Calculated minimum direct gap and effective hole mass in crystals that contain phosphorus

Each row holds one of 6 crystals that contain phosphorus. The columns give minimum direct gap and effective hole mass. The values come from calculations with HSE06 in VASP 6.6.1. Relaxation of the structures was done separately, with r2SCAN.

```
crystal    structure  minimum direct gap (eV)  hole mass (mₑ)
Na2CuPS4         I-4                     3.48           1.575
Li2CuPS4         I-4                     3.38           1.138
CuAg2PS4         I-4                     2.52           0.837
CuAu2PS4         I-4                     1.57           0.707
B2PN          Pmc2_1                     1.88           0.327
GaIn2As2P      I-4m2                     0.87           0.126
```

Where the effective hole mass is larger, the minimum direct gap is usually larger too. One exception is CuAu2PS4. Its effective hole mass of 0.707 mₑ exceeds the 0.327 mₑ of B2PN. Its minimum direct gap, 1.57 eV, is nevertheless smaller than the 1.88 eV of B2PN. The minimum direct gap ranges from 0.87 eV for GaIn2As2P to 3.48 eV for Na2CuPS4.